## Germanium vacancies: maximum atomic spin moment and gap between filled and empty levels

For 11 germanium vacancies, the table gives the maximum atomic spin moment and gap between filled and empty levels as calculated with HSE06@PBE in GPAW. All structures come from a prior relaxation with PBEsol.

| crystal | crystal structure | defect | max. spin moment of an atom (μB) | gap between filled and empty levels (eV) |
|---|---|---|---|---|
| ZrGeO4 | Cmmm | Ge vacancy, cell of 23 atoms | 0.64 | 1.856 |
| GeO2 | P3_221 | Ge vacancy, cell of 26 atoms | 0.61 | 2.072 |
| SiGeO4 | P2_1 | Ge vacancy, cell of 23 atoms | 0.58 | 2.461 |
| Zn2GeO4 | I-42d | Ge vacancy, cell of 27 atoms | 0.46 | 1.915 |
| ZrHfGe2O8 | I-4 | Ge vacancy (site 2 of 2), cell of 23 atoms | 0.42 | 1.883 |
| Ge2N2O | Cmc2_1 | Ge vacancy, cell of 29 atoms | 0.41 | 1.763 |
| SiGeN2O | Cm | Ge vacancy, cell of 29 atoms | 0.39 | 0.776 |
| SiGe3N4O2 | P1 | Ge vacancy (site 1 of 3), cell of 29 atoms | 0.39 | 1.767 |
| SiGe3Sn2N8 | Pm | Ge vacancy (site 3 of 3), cell of 27 atoms | 0.35 | 0.616 |
| MgGa2GeN4 | I-4 | Ge vacancy, cell of 39 atoms | 0.28 | 1.445 |
| Zr3Ge3N8 | R3 | Ge vacancy, cell of 27 atoms | 0.18 | 0.821 |

The table shows a tendency for maximum atomic spin moment and gap between filled and empty levels to rise together. Compare the Ge vacancy in ZrGeO4 with the Ge vacancy in SiGeO4: the Ge vacancy in ZrGeO4 has the larger maximum atomic spin moment, 0.64 μB against 0.58 μB, while its gap between filled and empty levels of 1.856 eV is smaller than the 2.461 eV of the Ge vacancy in SiGeO4.